Computed maximum atomic spin moment and density of states near the Fermi level across films that contain iron

For 12 films that contain iron, maximum atomic spin moment and density of states near the Fermi level were computed with SIESTA at the PBEsol level and are collected below. All structures had previously been relaxed at the PBE level.

```
crystal         crystal structure                     film  max. spin moment of an atom (μB)  DOS within 0.2 eV of the Fermi level (states/eV per atom)
MnFeCo2(010)                 Immm                    8.1 Å                             3.543                                                      0.984
Fe2Ni3(100)                  C2/m                   10.8 Å                             2.870                                                      1.065
Fe2CoNi(110)                 Pmmm                    4.1 Å                             2.921                                                      1.046
Fe2Ni2Ru(0001)                  –   8 Å, Ru at the surface                             2.832                                                      1.107
Fe3Re(0001)              P6_3/mmc                    8.1 Å                             1.710                                                      1.179
Fe3Pt(111)             Cu3Au type                    6.5 Å                             2.956                                                      1.268
VFeCoSi(110)                F-43m                    4.0 Å                             0.400                                                      0.971
FeB(001)                     Pnma                    6.0 Å                             2.099                                                      0.615
MnFeCoNi(110)                P4mm                    8.2 Å                             3.804                                                      0.704
AlFe(110)               CsCl type                    8.1 Å                             2.178                                                      0.985
FeNi3Pt2(110)                   –  12 Å, Fe at the surface                             3.167                                                      1.309
KFe2As2(101)               I4/mmm                    7.2 Å                             2.505                                                      0.774
```

We see no systematic dependence of density of states near the Fermi level on maximum atomic spin moment here. Crystals that contain nickel (5 in total) have a mean maximum atomic spin moment of 3.119 μB, against 2.199 μB for the others.